Below are the minimum direct gaps of 6 crystals that contain oxygen, obtained from TPSS calculations in VASP. All structures were first relaxed with rev-vdW-DF2 and then used for these calculations. The mean atomic mass is independent of the calculations, being determined by the formula.

<table>
<tr><th>crystal</th><th>structure</th><th>mean atomic mass (u)</th><th>minimum direct gap (eV)</th></tr>
<tr><td>CdPbO2</td><td>P4mm</td><td>88</td><td>1.738</td></tr>
<tr><td>MgGeSn2O6</td><td>R3</td><td>43</td><td>2.155</td></tr>
<tr><td>MgHf2GeO6</td><td>R3</td><td>55</td><td>2.992</td></tr>
<tr><td>GeSn3O4</td><td>I4mm</td><td>62</td><td>1.751</td></tr>
<tr><td>MgTi2GeO6</td><td>R3</td><td>29</td><td>2.020</td></tr>
<tr><td>MgSi2GeO6</td><td>R3</td><td>25</td><td>3.658</td></tr>
</table>

At the top of the minimum direct gap scale stands MgSi2GeO6 with 3.658 eV, at the bottom CdPbO2 with 1.738 eV. Crystals with a larger minimum direct gap tend to have a lower mean atomic mass. One departure from this trend concerns MgHf2GeO6 and MgTi2GeO6. Although the minimum direct gap of MgHf2GeO6 is larger (2.992 eV versus 2.020 eV), its mean atomic mass is higher (55 u versus 29 u). CdPbO2 and GeSn3O4 have nearly the same minimum direct gap, 1.738 eV and 1.751 eV, but clearly different values of mean atomic mass, 88 u and 62 u.